Calculations with HSE06 in VASP give the minimum direct gaps of 10 crystals of three elements, collected in the table. Before the calculations, each crystal structure was relaxed with PBE. Unlike the other columns, the mean atomic mass comes directly from the formula, not from the calculations.

| crystal | structure | mean atomic mass (u) | minimum direct gap (eV) |
|---|---|---|---|
| Cs2HfI6 | Fm-3m | 134.0 | 3.189 |
| Sr6GaN5 | P6_3/mcm | 55.5 | 1.185 |
| La2PN | P4/mmm | 80.7 | 0.194 |
| ZrSi5N8 | R-3m | 24.6 | 2.911 |
| Ca6GaN5 | P6_3/mcm | 31.7 | 1.809 |
| Li2CO3 | C2/c | 12.3 | 7.274 |
| GeSnN2 | R3m | 54.8 | 2.149 |
| Li3VO4 | Pmn2_1 | 17.0 | 5.666 |
| BeSnAs2 | R3m | 69.4 | 0.710 |
| Ga3AlN4 | P3m1 | 36.5 | 3.435 |

In most cases, the mean atomic mass is lower where the minimum direct gap is larger. Compared with Sr6GaN5, Cs2HfI6 has a larger minimum direct gap, 3.189 eV against 1.185 eV, and nevertheless a higher mean atomic mass, 134.0 u against 55.5 u. Crystals that contain nitrogen, 6 in number, average 1.947 eV in minimum direct gap, while the rest average 4.210 eV.